Using UPET at the PET-MAD-S 1.6 level, the surface energy and mean nearest-neighbour distance were obtained for 12 films that contain lead. They are listed below.

| crystal | crystal structure | film | surface energy (J/m²) | mean nearest-neighbour distance (Å) |
|---|---|---|---|---|
| PbS(110) | rock salt | 12.5 Å | 0.3 | 2.76 |
| Mg2Pb(10-10) | CdI2 type | 11.7 Å | 0.5 | 3.04 |
| CsPbI3(010) | Pnma | 7.1 Å | 0.2 | 3.22 |
| PbF2(010) | Pnma | 7.8 Å | 0.3 | 2.34 |
| Pb4Te2SeS(010) | C2/m | 11.0 Å | 0.4 | 2.93 |
| PbSe(001) | rock salt | 18.6 Å | 0.2 | 2.87 |
| La2CdPd4Pb(10-10) | P-3m1 | 4.0 Å | 1.3 | 2.71 |
| GePb4C3(11-20) | P3m1 | 9.8 Å | 0.7 | 2.31 |
| YAuPb(110) | half-Heusler | 9.5 Å | 1.1 | 2.90 |
| CrPbO4(001) | P2_1/c | 10.4 Å | 0.3 | 1.77 |
| CaPbF4(010) | P2_1/m | 7.5 Å | 0.5 | 2.28 |
| MgPbSeS(11-20) | R3m | 6.1 Å | 0.6 | 2.57 |

The surface energy and the mean nearest-neighbour distance appear unrelated for these crystals.